Results for crystals of space group P31m: formation energy and band gap

For 8 crystals of space group P31m, the formation energy and band gap were calculated with PBE+D3(BJ). The calculations were performed with VASP 6.6.1, and the results are collected in the table. The column for the mean atomic mass contains no calculated results, since this quantity is determined by the formula.

| crystal | formation energy (eV/atom) | mean atomic mass (u) | band gap (eV) |
|---|---|---|---|
| Cd2BiPTe6 | -0.035 | 123.04 | 0.0 |
| Zn6Bi3BrCl2 | -0.106 | 97.50 | 0.0 |
| Zn6As3BrCl2 | -0.353 | 63.99 | 0.0 |
| Al2GaIn9Te3Se9 | -0.422 | 93.78 | 0.2 |
| Ca6Bi3Br2Cl | -1.348 | 88.56 | 1.0 |
| Ca6Sb3Br2Cl | -1.464 | 66.75 | 1.5 |
| Ca6As3Br2Cl | -1.640 | 55.04 | 1.8 |
| Ca6P3Br2Cl | -1.665 | 44.05 | 1.9 |

Along the series Ca6P3Br2Cl 1.9 eV, Ca6As3Br2Cl 1.8 eV, Ca6Sb3Br2Cl 1.5 eV, Ca6Bi3Br2Cl 1.0 eV, in which one element is replaced by the one below it in the same group, the band gap decreases at each step. In general, a larger band gap is accompanied by a lower formation energy. Among the crystals in the table, 4 contain calcium. Their mean band gap is 1.6 eV, while that of the others is 0.1 eV.